The table lists the density and volume per atom of 8 crystals of space group R-3m, calculated with r2SCAN+D3(BJ) in GPAW. Mean atomic mass is derived from composition and is not a calculated result.

```
crystal   mean atomic mass (u)  density (g/cm³)  volume per atom (Å³)
Se                        79.0             5.10                  25.7
SnP                       74.8             4.65                  26.7
Sb2Te2Se                 115.5             6.25                  30.7
Sb2S3                     67.9             4.68                  24.1
CdI2                     122.1             5.58                  36.3
O                         16.0             1.52                  17.5
CsRbH2                    55.1             3.17                  28.9
In2Se3                    93.3             6.13                  25.3
```

The volume per atom is largest for CdI2 and smallest for O, at 36.3 Å³ and 17.5 Å³. Where the mean atomic mass is higher, the volume per atom is mostly larger as well. Against this, In2Se3 has a higher mean atomic mass than CsRbH2 (93.3 u against 55.1 u) but a smaller volume per atom (25.3 Å³ against 28.9 Å³).